# Poisson's ratio and Debye temperature of crystals of four elements

7 crystals of four elements. Columns: Poisson's ratio and Debye temperature. Values calculated with LDA, run in the unnamed code. Note on mean atomic mass: derived from the formula only. Whether every crystal listed here can be synthesized is not settled by calculations of this kind, and some are known only on paper.

```
crystal,structure,mean atomic mass (u),Poisson's ratio,elastic Debye temperature (K)
LaNbSi2O8,I-4m2,35,0.34,558.90
MgZnIn4O8,F-43m,48,0.32,449.48
Si7Ge7SnC,R3m,52,0.24,431.21
LaScTa2O8,C2,56,0.35,389.09
Ga2In2SbP3,Cmm2,73,0.28,305.81
GaIn3SbP3,R3m,79,0.29,280.90
ZnCd2Te2Se,Imm2,104,0.35,189.79
```

Averaged over the 3 crystals that contain oxygen, the Poisson's ratio is 0.34. Over the rest it is 0.29. Mean atomic mass and Poisson's ratio show no consistent trend here.